For 13 crystals of four elements, the formation energy, Poisson's ratio and elastic constant C12 were computed with MACE-MPA-0+D3(BJ), using MACE. The results are given in the table.

```
crystal              formation energy (eV/atom)  Poisson's ratio  C12 (GPa)
Lu2YGaO6 (P-6m2)                         -3.336            0.321      141.6
BaLi2Ta2O7 (I4/mmm)                      -2.983            0.250      149.5
La2TiBiO6 (R3)                           -2.953            0.355      122.7
BaTiSO2 (P4/mmm)                         -2.597            0.266      138.7
KLaSn2O6 (P4/mmm)                        -2.392            0.271       77.6
LaGaIn2O6 (R3)                           -2.306            0.324      132.9
BaHfSb2O8 (P-3m1)                        -2.235            0.376       81.3
NaTaSO2 (P4/mmm)                         -2.192            0.264       71.3
SiGeSn2O8 (I-4)                          -2.059            0.373      208.0
TiSnPb2O6 (Fm-3m)                        -2.058            0.406      112.1
ZrHfSeS3 (P3m1)                          -1.597            0.252       27.0
GaIn3Se2S2 (P3m1)                        -0.550            0.262       30.8
NaCaIn3P4 (P-43m)                        -0.287            0.369       43.9
```

TiSnPb2O6 has the highest Poisson's ratio in the table (0.406), and BaLi2Ta2O7 the lowest (0.250). For this set of crystals, the Poisson's ratio does not follow the elastic constant C12 in any obvious way.